These 14 crystals of space group Amm2 that contain germanium are listed with their formation energy and volume per atom, which we calculated with r2SCAN in the unnamed code. The mean atomic mass is not a calculated result. It follows directly from the formula.

| crystal | mean atomic mass (u) | formation energy (eV/atom) | volume per atom (Å³) |
|---|---|---|---|
| Ti3WGe8 | 76 | -0.07 | 16.227 |
| Cs2HgGeCl6 | 75 | -1.48 | 30.878 |
| MgZnGe4O10 | 34 | -1.87 | 10.620 |
| Zr2Ti2SiGe | 63 | -0.70 | 18.103 |
| TaWSi2Ge2 | 94 | -0.15 | 14.738 |
| GeP2H5CI3 | 44 | 0.06 | 25.808 |
| Zr2HfGeO8 | 47 | -3.12 | 11.011 |
| ZrMoSi2Ge2 | 65 | -0.22 | 15.710 |
| Mo2SiGe3 | 73 | -0.17 | 14.616 |
| MgGeSnO5 | 37 | -2.04 | 11.800 |
| ZrSiGe2O8 | 33 | -2.38 | 9.913 |
| Ge3SnPb3C | 121 | 0.58 | 27.494 |
| Hf2Co4Si3Ge | 75 | -0.61 | 13.335 |
| SiGe3SnPb2C | 99 | 0.47 | 24.699 |

On the whole, the crystals with a larger volume per atom are also the ones with a higher formation energy. Cs2HgGeCl6 breaks this: its volume per atom is larger than that of Ti3WGe8, 30.878 Å³ against 16.227 Å³, yet its formation energy is lower, -1.48 eV/atom against -0.07 eV/atom.